The mean nearest-neighbour distance and density of states near the Fermi level given here for 12 crystals that contain tantalum came from PBEsol calculations run in Quantum ESPRESSO 7.5.

```
crystal    structure  mean nearest-neighbour distance (Å)  DOS within 0.2 eV of the Fermi level (states/eV per atom)
TaC         P6_3/mmc                               2.1299                                                       0.41
TaGaNi2      Heusler                               2.5555                                                       0.55
Ta3V2C5         Immm                               2.1505                                                       0.44
Ti3Ta3Al2        R32                               2.6181                                                       1.39
TiTaMoP3        P3m1                               2.4634                                                       0.38
TaNbW2        P4/mmm                               2.7754                                                       0.65
Ta4MoC5         R-3m                               2.2048                                                       0.36
Ta3Al       P6_3/mmc                               2.8694                                                       1.31
Ta2WN3         P-62m                               2.0491                                                       0.49
Ta2NbCN2        Amm2                               2.0893                                                       0.23
TaCo6W        P4/mmm                               2.4995                                                       0.90
TiTaC2        P6_3mc                               2.0719                                                       0.44
```

Ta3Al came out with the largest mean nearest-neighbour distance (2.8694 Å), while Ta2WN3 had the smallest (2.0491 Å). A higher density of states near the Fermi level tended to go with a larger mean nearest-neighbour distance in this table. An example that did not follow was Ta2WN3 against Ta4MoC5. The density of states near the Fermi level was 0.49 states/eV per atom for Ta2WN3 and 0.36 states/eV per atom for Ta4MoC5, yet the mean nearest-neighbour distance of Ta2WN3 (2.0491 Å) was smaller than that of Ta4MoC5 (2.2048 Å). Another exception was found for TiTaC2, which had a higher density of states near the Fermi level than TiTaMoP3 (0.44 states/eV per atom and 0.38 states/eV per atom) but a mean nearest-neighbour distance that was smaller (2.0719 Å and 2.4634 Å).